The table below lists the density and elastic constant C13 of 11 crystals that contain nitrogen. All values were calculated with vdW-DF-C09 in SIESTA.

```json
[
  {"crystal": "NaN3", "structure": "R-3m", "density (g/cm³)": 1.9, "C13 (GPa)": 22.49},
  {"crystal": "B2PN", "structure": "P-6m2", "density (g/cm³)": 2.3, "C13 (GPa)": 0.29},
  {"crystal": "Al2PN", "structure": "R3m", "density (g/cm³)": 2.7, "C13 (GPa)": 64.43},
  {"crystal": "AlN", "structure": "P-6m2", "density (g/cm³)": 3.0, "C13 (GPa)": 43.03},
  {"crystal": "ZnSiN2", "structure": "R3m", "density (g/cm³)": 4.8, "C13 (GPa)": 94.54},
  {"crystal": "MgSnN2", "structure": "P3m1", "density (g/cm³)": 4.9, "C13 (GPa)": 63.88},
  {"crystal": "MgGeN2", "structure": "R-3m", "density (g/cm³)": 5.3, "C13 (GPa)": 44.90},
  {"crystal": "In2PN", "structure": "P-4m2", "density (g/cm³)": 5.5, "C13 (GPa)": 69.55},
  {"crystal": "InBN2", "structure": "P3m1", "density (g/cm³)": 6.0, "C13 (GPa)": 102.67},
  {"crystal": "In2SbN", "structure": "P-4m2", "density (g/cm³)": 6.2, "C13 (GPa)": 62.99},
  {"crystal": "Ni2CN", "structure": "P4/mmm", "density (g/cm³)": 7.2, "C13 (GPa)": 228.46}
]
```

The elastic constant C13 ranges from 0.29 GPa for B2PN to 228.46 GPa for Ni2CN. In most cases, a crystal whose density is higher also has an elastic constant C13 that is higher. Not every crystal fits this picture. For In2SbN the density is 6.2 g/cm³, which is higher than the 4.8 g/cm³ of ZnSiN2, but for ZnSiN2 the elastic constant C13 is 94.54 GPa, and that of In2SbN, 62.99 GPa, is lower.